Crystals that contain boron, computed band gaps

For 9 crystals that contain boron, band gaps were calculated with LDA, using Quantum ESPRESSO 7.5. The results are tabulated below. All structures were relaxed with rVV10 before these calculations. The mass column is derived from the formula alone.

```
crystal,structure,band gap (eV),mean atomic mass (u)
AlB5As6,P-62m,0.384,44
AlB3N4,Amm2,2.312,14
GaB3P2N2,Pmm2,0.464,24
AlB5P6,P-62m,0.370,22
AlB5N6,P-62m,3.656,14
GaB3As2N2,Pmm2,0.188,35
GaB3Sb2N2,Pmm2,0.000,47
AlBN2,C2/m,2.848,16
Ga2B2AsN3,Pmm2,0.986,35
```

A larger band gap generally goes with a lower mean atomic mass, though not in every case. An exception: Ga2B2AsN3 has a larger band gap than AlB5P6 (0.986 eV, 0.370 eV), while its mean atomic mass of 35 u is higher than the 22 u of AlB5P6. Averaged over the 4 crystals that contain gallium, band gap is 0.409 eV. Over the remaining crystals it is 1.914 eV. LDA usually underestimates band gaps compared with measurement.